# A look at density and mean nearest-neighbour distance in crystals that contain magnesium

For 20 crystals that contain magnesium, the density and mean nearest-neighbour distance listed here come from calculations with LAK, carried out in VASP.

```
crystal,density (g/cm³),mean nearest-neighbour distance (Å)
MgHf2O5 (Cmcm),7.209,2.01
MgCd3 (R-3m),6.366,3.11
CaMgHf2P4 (P4/mmm),5.756,2.68
Mg2HfTiO6 (R3),5.628,1.98
MgZn3Te4 (Pmm2),4.856,2.71
MgZn3Se4 (Pmm2),4.548,2.50
MgZnGe2As4 (I-4),4.498,2.50
MgCdSe2 (P3m1),4.292,2.62
MgSe (rock salt),4.132,2.75
CsMgBr3 (P6_3/mmc),4.010,2.91
Mg4Se3O (Pm-3m),3.966,2.64
Mg2TiSnO6 (Pmm2),3.849,1.94
Mg4SiPb (P4/mmm),3.807,2.83
Mg3Ti2ZnSi2O12 (P1),3.588,1.78
Mg4Te3S (Cm),3.399,2.64
MgSiO3 (Cm),3.238,1.74
LiMg2Ga (Heusler),2.835,2.88
MgH2 (rutile),1.449,1.94
LiMg (P-3m1),1.209,3.10
LiMgH2 (P4/mmm),1.134,2.04
```

LiMgH2 has the lowest density in the table (1.134 g/cm³), and MgHf2O5 the highest (7.209 g/cm³). No consistent relation between the mean nearest-neighbour distance and the density emerges from these values. Taken as a group, the 3 crystals that contain lithium reach an average density of 1.726 g/cm³, whereas the rest average 4.388 g/cm³.